Below, 11 hydrogen interstitials are compared by their density of states near the Fermi level and defect formation energy. Every entry is a calculated result, obtained with PBE in GPAW.

\begin{tabular}{lrrrr}
\hline
crystal & crystal structure & defect & DOS within 0.4 eV of the Fermi level (states/eV per atom) & defect formation energy (eV) \\
\hline
TaNb3 & Fm-3m & H interstitial, cell of 33 atoms & 1.31 & -0.428 \\
SrLi4 & P6\_3/mmc & H interstitial, cell of 31 atoms & 0.60 & -0.626 \\
SrGa2H2 & P-3m1 & H interstitial, cell of 31 atoms & 0.11 & 1.215 \\
HfTiN2 & P4/mmm & H interstitial, cell of 33 atoms & 0.40 & 1.862 \\
HfRh3 & Cu3Au type & H interstitial, cell of 33 atoms & 0.86 & -0.375 \\
PdTeSe & P3m1 & H interstitial, cell of 28 atoms & 0.43 & 0.697 \\
Au & bcc & H interstitial, cell of 33 atoms & 0.28 & 0.963 \\
MoN & P6\_3mc & H interstitial, cell of 33 atoms & 0.41 & 2.096 \\
YCoIrSi2 & I-4m2 & H interstitial, cell of 26 atoms & 0.45 & 0.262 \\
InN & I4/mmm & H interstitial, −0.75\% biaxial strain in the (001) plane, cell of 33 atoms & 0.05 & 0.906 \\
Hf2CS & R-3m & H interstitial, cell of 29 atoms & 0.25 & 0.930 \\
\hline
\end{tabular}

The density of states near the Fermi level ranges from 0.05 states/eV per atom for the H interstitial in InN to 1.31 states/eV per atom for the H interstitial in TaNb3. The defect formation energy and the density of states near the Fermi level tend to move in opposite directions. The H interstitial in MoN and the H interstitial in InN run against this tendency. The H interstitial in MoN has the higher defect formation energy (2.096 eV against 0.906 eV), yet its density of states near the Fermi level is higher (0.41 states/eV per atom against 0.05 states/eV per atom).

The defects carry no charge. Their energies are for exchange of atoms with the pure elements.